### Crystals of space group R3m: mean nearest-neighbour distance, formation energy and density

Let us work through a set of 15 crystals of space group R3m. Their mean nearest-neighbour distance, formation energy and density were calculated with the unnamed plane-wave code at the PBE level and are listed below. The mean atomic mass listed here follows from the formula and does not depend on the calculations.

```
crystal       mean nearest-neighbour distance (Å)  mean atomic mass (u)  formation energy (eV/atom)  density (g/cm³)
FeCoNiPd                                    2.520                  70.0                      0.0708              9.3
HfNb2VC4                                    2.207                  57.9                     -0.6419              8.7
GaInCdO4                                    2.064                  51.6                     -1.4734              6.5
Zn2Hg2TeSe2S                                2.535                 106.2                     -0.3581              6.4
YSc2In2N5                                   2.312                  47.8                     -0.9225              6.2
Ga2BiSb                                     2.719                 117.5                     -0.0705              6.2
Si5Pb3                                      2.512                  95.3                      0.3768              5.6
Ga2AsN                                      2.116                  57.1                     -0.0443              5.5
InB3Sb2P2                                   2.137                  56.6                      0.2173              5.1
SrNb3S6                                     2.512                  55.9                     -0.9663              4.7
Al4BiSbAs2                                  2.552                  73.6                     -0.2149              4.5
Ge4SeS7                                     2.447                  49.5                     -0.1660              4.0
LiZrS2                                      2.616                  40.6                     -1.5313              3.7
ScAlMgO4                                    1.945                  22.9                     -3.0789              3.4
Al7As6P                                     2.457                  47.8                     -0.5070              3.4
```

Comparing the columns, crystals with a higher mean atomic mass mostly have a higher formation energy as well. Compare Zn2Hg2TeSe2S and InB3Sb2P2. Zn2Hg2TeSe2S has the higher mean atomic mass, 106.2 u against 56.6 u. But its formation energy, -0.3581 eV/atom, is lower than the 0.2173 eV/atom of InB3Sb2P2. A further exception is found with HfNb2VC4 and Ge4SeS7. Of the two, HfNb2VC4 has the higher mean atomic mass, 57.9 u compared with 49.5 u for Ge4SeS7, but its formation energy is lower, at -0.6419 eV/atom against -0.1660 eV/atom.